Crystals of the WC type compared by mean nearest-neighbour distance, minimum optical phonon frequency, density of states near the Fermi level and lattice parameter c

We calculated the mean nearest-neighbour distance, minimum optical phonon frequency, density of states near the Fermi level and lattice parameter c for 13 crystals of the WC type with PBE in VASP, and the results are listed below.

```
crystal  mean nearest-neighbour distance (Å)  min. optical phonon at Γ (cm⁻¹)  DOS within 0.2 eV of the Fermi level (states/eV per atom)   c (Å)
WC                                    2.2094                           564.62                                                        0.1  2.8507
NbN                                   2.2349                           505.12                                                        0.1  2.8810
TaP                                   2.5413                           330.27                                                        0.2  3.3371
NbP                                   2.5452                           324.65                                                        0.3  3.3374
AlW                                   2.7677                           178.47                                                        0.6  4.4495
TaAl                                  2.8714                           168.67                                                        0.5  4.6363
YTe                                   3.1187                           152.55                                                        1.4  4.0500
LiMg                                  3.1056                           150.12                                                        0.5  5.0650
NiPd                                  2.6277                           115.17                                                        2.0  4.2255
CuRh                                  2.6532                           107.72                                                        1.3  4.3208
MgIn                                  3.1267                           104.36                                                        0.4  4.8717
HfGa                                  2.9320                            88.98                                                        1.1  4.6202
InHg                                  3.2139                            32.90                                                        0.4  4.9294
```

Of all the crystals in the table, InHg has the largest mean nearest-neighbour distance, 3.2139 Å, and WC has the smallest, 2.2094 Å. As a general tendency, the mean nearest-neighbour distance is larger where the lattice parameter c is larger. The trend is not followed by AlW and YTe. The lattice parameter c of AlW is larger (4.4495 Å, against 4.0500 Å for YTe), while the mean nearest-neighbour distance of AlW, at 2.7677 Å, is smaller than the 3.1187 Å of YTe.